Calculated elastic constant C12 and transverse speed of sound of crystals that contain indium

We calculated the elastic constant C12 and transverse speed of sound of 16 crystals that contain indium with PBEsol, using the unnamed code, and the results are listed below.

```json
[
  {"crystal": "MgGaInO4", "structure": "R3m", "C12 (GPa)": 133.6, "transverse speed of sound (km/s)": 3.318},
  {"crystal": "InNi2Cu", "structure": "I4/mmm", "C12 (GPa)": 125.2, "transverse speed of sound (km/s)": 2.514},
  {"crystal": "Al3GaInN5", "structure": "R3m", "C12 (GPa)": 110.2, "transverse speed of sound (km/s)": 4.415},
  {"crystal": "In4C3", "structure": "R-3m", "C12 (GPa)": 92.8, "transverse speed of sound (km/s)": 2.820},
  {"crystal": "InAg2Au", "structure": "P-6m2", "C12 (GPa)": 88.8, "transverse speed of sound (km/s)": 1.480},
  {"crystal": "InAu2Sn", "structure": "P-6m2", "C12 (GPa)": 86.6, "transverse speed of sound (km/s)": 1.379},
  {"crystal": "TmInAg2", "structure": "Heusler", "C12 (GPa)": 70.0, "transverse speed of sound (km/s)": 1.420},
  {"crystal": "InAg2BS4", "structure": "I-4", "C12 (GPa)": 68.8, "transverse speed of sound (km/s)": 1.998},
  {"crystal": "Zr3AlIn2", "structure": "P4/mmm", "C12 (GPa)": 63.9, "transverse speed of sound (km/s)": 2.760},
  {"crystal": "In7Au4Sb", "structure": "P-43m", "C12 (GPa)": 60.1, "transverse speed of sound (km/s)": 1.346},
  {"crystal": "InAgSe2", "structure": "R-3m", "C12 (GPa)": 55.6, "transverse speed of sound (km/s)": 1.612},
  {"crystal": "Ga5InP6", "structure": "P3m1", "C12 (GPa)": 51.3, "transverse speed of sound (km/s)": 3.317},
  {"crystal": "Al3InBAs5", "structure": "R3m", "C12 (GPa)": 49.1, "transverse speed of sound (km/s)": 2.881},
  {"crystal": "CuInS2", "structure": "P-4m2", "C12 (GPa)": 41.6, "transverse speed of sound (km/s)": 2.338},
  {"crystal": "GaInSb2", "structure": "R-3m", "C12 (GPa)": 40.9, "transverse speed of sound (km/s)": 1.503},
  {"crystal": "AlGa2InSb4", "structure": "P3m1", "C12 (GPa)": 33.8, "transverse speed of sound (km/s)": 2.173}
]
```

MgGaInO4 comes out on top in elastic constant C12, at 133.6 GPa, while AlGa2InSb4 sits at the bottom with 33.8 GPa. Knowing the elastic constant C12 of one of these crystals tells you little about its transverse speed of sound. Averaged over the 3 crystals that contain antimony, the elastic constant C12 is 44.9 GPa, compared with 79.8 GPa for the rest.